The table below lists the gap between filled and empty levels and maximum atomic spin moment of 18 point defects in crystals that contain oxygen, all calculated with HSE06@PBE in GPAW. Before these calculations, the structures had been relaxed with PBEsol.

```
crystal    crystal structure                                                                 defect  gap between filled and empty levels (eV)  max. spin moment of an atom (μB)
LiIO3                   P6_3                                                                5.56% N                                     2.123                             0.286
Y2TaNbO8                  C2                                              P-doped, cell of 24 atoms                                     1.232                             0.259
PdSeO4                  C2/c                                                               16.7% Ag                                     1.415                             0.398
SiGeN2O                 P2_1                                                                  25% F                                     1.582                             0.216
HfO2                P2_12_12                                                                12.5% N                                     2.634                             0.273
Li8HfO6                  R-3                                                                8.33% N                                     2.144                             0.260
HfSiO4                 F-43m                                             Bi-doped, cell of 24 atoms                                     1.553                             0.140
Al3InO6                   R3                                                                16.7% N                                     1.698                             0.268
SnSe2O6               P2_1/c                                                                8.33% N                                     2.564                             0.297
SiO2                P4_2/mnm                                              N-doped, cell of 24 atoms                                     2.747                             0.285
ZrHfO4                P2_1/m                                              Y-doped, cell of 24 atoms                                     0.997                             0.264
LiAlO2                  R-3m  Pb-doped, −0.75% biaxial strain in the (0001) plane, cell of 28 atoms                                     1.090                             0.257
ZnSnO3                  C2/m                                                                8.33% N                                     2.287                             0.284
MgZn2O3               Cmc2_1                                                                5.56% N                                     1.414                             0.228
HfSnO4                I4_1md                                                                12.5% N                                     2.258                             0.283
NaLiTa2O6                 R3                             Ta vacancy (site 1 of 2), cell of 39 atoms                                     2.867                             0.214
LaAlO3                  Cmcm                             Al vacancy (site 2 of 2), cell of 29 atoms                                     1.357                             0.410
Ta2O5                   C2/c                                                                   5% N                                     1.340                             0.244
```

Of all the crystals here, Bi-doped HfSiO4 has the smallest maximum atomic spin moment, 0.140 μB, and the Al vacancy in LaAlO3 the largest, 0.410 μB. I don't see any clear relation between maximum atomic spin moment and gap between filled and empty levels in this table. The maximum atomic spin moment hardly differs between Li8HfO6 with 8.33% N (0.260 μB) and Pb-doped LiAlO2 (0.257 μB), yet the gap between filled and empty levels does: 2.144 eV against 1.090 eV.